Listed below are 14 crystals of space group P-6m2 together with their transverse speed of sound and formation energy, each obtained from a PET-OMat-S calculation in UPET.

```
crystal	transverse speed of sound (km/s)	formation energy (eV/atom)
Hf2Nb3N5	4.19	-1.271
HfV5N6	4.44	-1.135
SrAlSn	2.50	-0.404
ZrMn6Al3As3	3.81	-0.347
Cr2Co2SiGe	3.10	-0.217
TiCo6W	3.30	-0.195
Al3Cu12Sn	2.44	-0.129
Al2CuAg	2.37	-0.080
Cu2TeSe	1.14	-0.011
ZrHf3	2.14	0.001
Co5Cu3	2.84	0.040
Ni2CuPt	2.42	0.049
Fe2CoPd	1.91	0.073
Mn2PbSb	1.89	0.174
```

In terms of formation energy, Mn2PbSb (0.174 eV/atom) and Hf2Nb3N5 (-1.271 eV/atom) mark the two ends of the range. There is a general tendency for the formation energy to be lower where the transverse speed of sound is higher, although the pattern is not strict.

One departure from the trend involves TiCo6W and SrAlSn. The transverse speed of sound is 3.30 km/s for TiCo6W and 2.50 km/s for SrAlSn, whereas the formation energy is -0.195 eV/atom and -0.404 eV/atom respectively, so the formation energy of TiCo6W is higher despite its higher transverse speed of sound. Another exception is found in Co5Cu3 and Al2CuAg. Although Co5Cu3 has the higher transverse speed of sound, at 2.84 km/s compared with 2.37 km/s, its formation energy is higher, being 0.040 eV/atom against -0.080 eV/atom for Al2CuAg.